I calculated the formation energy and density of states near the Fermi level of 14 crystals that contain iridium with PBEsol, using Quantum ESPRESSO, and collected the results in the following table. The mean atomic mass was not calculated in the runs. It was worked out from the chemical formula.

```
crystal,structure,mean atomic mass (u),formation energy (eV/atom),DOS within 0.2 eV of the Fermi level (states/eV per atom)
IrWO4,Cmmm,73,-1.4303,0.269
Al5Ni2IrRu2,P4mm,65,-0.7135,0.450
Pt2Ir2Si3Ge,Pm,116,-0.7071,0.138
PtIr3Si3Ge,Pm,116,-0.6708,0.254
Ni3IrSi4,Pm,60,-0.6160,0.270
IrO2,I4_1/amd,75,-0.5832,0.593
AlPd2Ir2As,P4mm,117,-0.3048,0.546
Al3Cu2Ir,Fmm2,67,-0.2555,0.382
Ti3Cu5IrW,Amm2,84,-0.0911,0.700
CuIrSbAs,P3m1,113,-0.0617,0.633
Al2Cd4AgIr,R3m,100,-0.0228,0.368
IrSiGe,P6_3/mmc,98,0.4423,0.756
Cu3IrN,Pm-3m,79,0.4534,0.711
NiIrW4,R-3m,164,0.7560,0.927
```

I found that a higher formation energy usually went together with a higher density of states near the Fermi level. Al2Cd4AgIr and IrO2 went against this. With -0.0228 eV/atom, Al2Cd4AgIr had a higher formation energy than IrO2, which had -0.5832 eV/atom. Even so, the density of states near the Fermi level of Al2Cd4AgIr, 0.368 states/eV per atom, was lower than that of IrO2, 0.593 states/eV per atom. NiIrW4 came out with the highest formation energy, 0.7560 eV/atom, and IrWO4 with the lowest formation energy, -1.4303 eV/atom.